For this exercise, 8 films with (110) faces that contain ruthenium were calculated with PBE in CP2K 2026.2, and the table gives their density of states near the Fermi level and work function. A relaxation with PBEsol preceded these calculations and provided the crystal structures.

| crystal | crystal structure | film | DOS within 0.2 eV of the Fermi level (states/eV per atom) | work function (eV) |
|---|---|---|---|---|
| TiAlNiRu(110) | P4mm | 10.7 Å | 0.438 | 4.61 |
| Al6Ni5Ru5Ge4(110) | – | 10 Å, Ge at the surface | 0.352 | 4.76 |
| Al2CoRu(110) | Heusler | 4.1 Å | 1.605 | 4.88 |
| Al4Co3Ru(110) | P4/mmm | 10.1 Å | 0.720 | 4.98 |
| NiRu3(110) | Pmmm | 6.5 Å | 1.197 | 5.15 |
| FeRu2Pb(110) | Heusler | 11.0 Å | 0.983 | 4.39 |
| RuSi(110) | CsCl type | 10.3 Å | 0.344 | 5.06 |
| TaVRu2(110) | P4/mmm | 8.3 Å | 1.086 | 4.82 |

Of the crystals in the table, Al2CoRu(110) has the highest density of states near the Fermi level, 1.605 states/eV per atom, and RuSi(110) the lowest, 0.344 states/eV per atom. For this set, the density of states near the Fermi level and the work function appear to be unrelated.